Here are 6 crystals with the wurtzite structure, each with its volume per atom, birefringence and band gap as calculated with r2SCAN+D4 in the unnamed code.

<table>
<tr><th>crystal</th><th>volume per atom (Å³)</th><th>birefringence, extraordinary less ordinary index</th><th>band gap (eV)</th></tr>
<tr><td>GaN</td><td>11.3</td><td>0.034</td><td>2.4</td></tr>
<tr><td>SiC</td><td>10.3</td><td>0.066</td><td>2.6</td></tr>
<tr><td>ZnS</td><td>19.4</td><td>0.024</td><td>2.8</td></tr>
<tr><td>MgO</td><td>11.7</td><td>0.026</td><td>4.2</td></tr>
<tr><td>AlN</td><td>10.3</td><td>0.047</td><td>4.9</td></tr>
<tr><td>BN</td><td>5.9</td><td>0.038</td><td>5.7</td></tr>
</table>

On the whole, the birefringence drops as the volume per atom rises, though not in every case. SiC and BN are an exception. SiC has a larger volume per atom than BN (10.3 Å³ and 5.9 Å³), but a higher birefringence (0.066 and 0.038). By birefringence, SiC comes out on top with 0.066 and ZnS at the bottom with 0.024.